### Calculated bulk modulus, mean nearest-neighbour distance and elastic constant C11 across crystals of space group I4_1md

Calculations with PBEsol in SIESTA supply the bulk modulus, mean nearest-neighbour distance and elastic constant C11 of 6 crystals of space group I4_1md, which the following table sets side by side.

```
crystal  bulk modulus (GPa)  mean nearest-neighbour distance (Å)  C11 (GPa)
WAs                  221.29                                2.558        335
MoAs                 200.93                                2.551        320
NbP                  203.61                                2.522        347
TaP                  221.83                                2.511        372
NbS                  199.39                                2.495        338
TaS                  219.32                                2.483        356
```

The table shows an opposing tendency: a larger mean nearest-neighbour distance usually goes with a lower elastic constant C11. Compare WAs with MoAs. The mean nearest-neighbour distance is larger for WAs, 2.558 Å against 2.551 Å, and still the elastic constant C11 of WAs is higher: 335 GPa against 320 GPa. WAs has the largest mean nearest-neighbour distance in the table, 2.558 Å, while TaS has the smallest, 2.483 Å.